This table covers 8 point defects in crystals that contain sulfur. For each crystal it gives the outward shift of the neighbours, maximum gap near the Fermi level and maximum shift of a host atom. The values come from calculations with PBE+D3(BJ) in VASP.

| crystal | crystal structure | defect | mean outward shift of neighbours (Å) | max. gap near the Fermi level (eV) | max. shift of a host atom (Å) |
|---|---|---|---|---|---|
| SbSI | Pnma | I-on-S antisite, cell of 24 atoms | 0.227 | 1.32 | 0.4 |
| Sb2TeSeS | R3m | Se-on-Sb antisite (6-fold site), cell of 35 atoms | -0.077 | 0.29 | 0.1 |
| W3MoS8 | Imm2 | S-on-W antisite (site 2 of 2), cell of 24 atoms | 0.016 | 0.34 | 0.1 |
| HfSeS | P3m1 | S vacancy, +1% biaxial strain in the (0001) plane, cell of 26 atoms | 0.335 | 0.98 | 0.3 |
| Ga2In2Se3S | R3m | Ga vacancy (next to 1 In and 3 S), cell of 31 atoms | -0.489 | 0.24 | 1.2 |
| Mo2Se3S | P3m1 | Se vacancy (site 1 of 3), cell of 23 atoms | -0.034 | 0.26 | 0.0 |
| Mo4Se3S5 | Cm | Se-on-Mo antisite (site 1 of 4), cell of 24 atoms | 0.094 | 0.36 | 0.2 |
| Bi2Sb2Se3S3 | R3m | Sb-on-S antisite (site 2 of 3), cell of 30 atoms | 0.043 | 0.25 | 0.1 |

The outward shift of the neighbours ranges from -0.489 Å for the Ga vacancy in Ga2In2Se3S to 0.335 Å for the S vacancy in HfSeS. As a rule, a larger maximum gap near the Fermi level goes with a larger outward shift of the neighbours in this table. The tendency does not hold for the Se-on-Sb antisite in Sb2TeSeS and the Sb-on-S antisite in Bi2Sb2Se3S3. The maximum gap near the Fermi level of the Se-on-Sb antisite in Sb2TeSeS is 0.29 eV, that of the Sb-on-S antisite in Bi2Sb2Se3S3 is 0.25 eV. The outward shift of the neighbours of the Se-on-Sb antisite in Sb2TeSeS is -0.077 Å, that of the Sb-on-S antisite in Bi2Sb2Se3S3 is 0.043 Å, so it is smaller for the Se-on-Sb antisite in Sb2TeSeS.